# Table of lattice parameter a and formation energy for crystals with the wurtzite structure

The table below gives the lattice parameter a and formation energy of 8 crystals with the wurtzite structure, calculated with LDA in CP2K.

| crystal | a (Å) | formation energy (eV/atom) |
|---|---|---|
| SnC | 3.498 | 0.8255 |
| SiGe | 3.859 | 0.0353 |
| AlSb | 4.300 | -0.1900 |
| InAs | 4.266 | -0.2020 |
| CuCl | 3.675 | -0.5614 |
| SnO | 4.078 | -0.9085 |
| ScSe | 3.929 | -1.2507 |
| ZnO | 3.202 | -1.6441 |

No clear pattern links the formation energy to the lattice parameter a in these data. At 4.300 Å, the lattice parameter a of AlSb is the largest in the table. The lattice parameter a of ZnO, at 3.202 Å, is the smallest.